For this exercise I calculated the minimum direct gaps of 10 crystals of three elements with PBE, running GPAW, and collected the results in the table below. I took crystal structures that had already been relaxed with LDA. The formula alone fixes the mean atomic mass, so this column does not depend on the calculations.

```
crystal         structure  mean atomic mass (u)  minimum direct gap (eV)
Ta3VO10                Pm                    54                      1.7
CsPbBr3  cubic perovskite                   116                      1.3
InHO2                Pa-3                    37                      2.0
ZrHfO4             P2_1/c                    56                      3.8
CsPb2I5            I4/mcm                   148                      2.0
Sc5InN6             P-3m1                    35                      1.2
ZrHfO4               Pmmn                    56                      4.3
Zn2SeS               P3m1                    60                      1.7
TiPbO4               Cmmm                    53                      0.8
K2SiF6              Fm-3m                    24                      8.2
```

Sorting the table by mean atomic mass does not bring the minimum direct gap values into any recognizable order. No crystal in the table has a minimum direct gap above that of K2SiF6 (8.2 eV) or below that of TiPbO4 (0.8 eV).